### Calculated volume per atom and density across crystals that contain fluorine

Using PET-OMat-S in UPET, we calculated the volume per atom and density of 12 crystals that contain fluorine, and the results are listed below. Unlike the other columns, the mean atomic mass comes straight from the formula rather than from the calculations.

```
crystal        structure  volume per atom (Å³)  density (g/cm³)  mean atomic mass (u)
SnAsF       half-Heusler                  20.0             5.88                  70.9
Sn3PO4F3              R3                  18.8             4.08                  46.2
InF3           ReO3 type                  18.4             3.87                  43.0
Zr2HfCrF12          R-3m                  18.4             3.62                  40.1
ZnIn2F4           I4/mmm                  17.5             5.02                  53.0
MnClF       half-Heusler                  16.8             3.61                  36.5
Al2FeF9            P-3m1                  13.0             2.99                  23.4
Na2CrNiF7           Imma                  13.0             3.38                  26.3
NaBF4               Cmcm                  12.6             2.41                  18.3
LiGaPdF6           P-31c                  11.9             4.59                  33.0
MgZnF4            I4_1/a                  11.6             3.95                  27.6
MgF2              rutile                  11.4             3.04                  20.8
```

At the top end of the volume per atom range sits SnAsF with 20.0 Å³, and at the bottom end sits MgF2 with 11.4 Å³. In most cases, the crystals with a higher mean atomic mass also show a larger volume per atom. Exceptions exist. For LiGaPdF6, the mean atomic mass is 33.0 u and the volume per atom 11.9 Å³, for Al2FeF9 they are 23.4 u and 13.0 Å³, so the mean atomic mass of LiGaPdF6 is higher while its volume per atom is smaller. Calculations of this kind say nothing about whether all these crystals can be made. Some of them exist only as predictions.